Fermi velocity and volume per atom for a set of crystals of three elements

Below are 7 crystals of three elements with their Fermi velocity and volume per atom, all computed with r2SCAN using GPAW.

| crystal | structure | mean Fermi velocity (×10⁵ m/s) | volume per atom (Å³) |
|---|---|---|---|
| ScNi2Sn | Heusler | 3.929 | 14.98 |
| GaInAs2 | R-3m | 7.747 | 20.87 |
| ScGa2Ru | Heusler | 5.746 | 15.27 |
| Nb2GeC | R-3m | 5.115 | 14.54 |
| Li2InAu | F-43m | 11.056 | 17.11 |
| FeNiPt2 | P3m1 | 3.613 | 13.69 |
| CoWSi | half-Heusler | 2.333 | 14.06 |

Of all entries, Li2InAu reaches the highest Fermi velocity, 11.056 ×10⁵ m/s, while CoWSi has the lowest Fermi velocity, 2.333 ×10⁵ m/s. Sorting by volume per atom roughly sorts by Fermi velocity as well, with higher Fermi velocities mostly among crystals of larger volume per atom. Not every pair fits. Although the volume per atom of ScNi2Sn is larger than that of Nb2GeC (14.98 Å³, 14.54 Å³), its Fermi velocity, 3.929 ×10⁵ m/s, is lower than the 5.115 ×10⁵ m/s of Nb2GeC.